6 single layers, each with its minimum direct gap and effective electron mass. The numbers come from my PBE+D3 calculations in VASP 6.6.1.

| crystal | minimum direct gap (eV) | electron mass (mₑ) |
|---|---|---|
| Bi2Te3 | 1.3 | 0.1 |
| Sb2Te3 | 0.8 | 0.1 |
| Ga2SeS | 2.2 | 0.2 |
| In2SeS | 1.7 | 0.2 |
| SnSeS | 1.4 | 0.3 |
| CdF2 | 3.8 | 0.6 |

Where the minimum direct gap is larger, the effective electron mass is mostly larger as well. Ga2SeS and SnSeS go against this. Ga2SeS has the larger minimum direct gap (2.2 eV against 1.4 eV), yet its effective electron mass is smaller: 0.2 mₑ against 0.3 mₑ.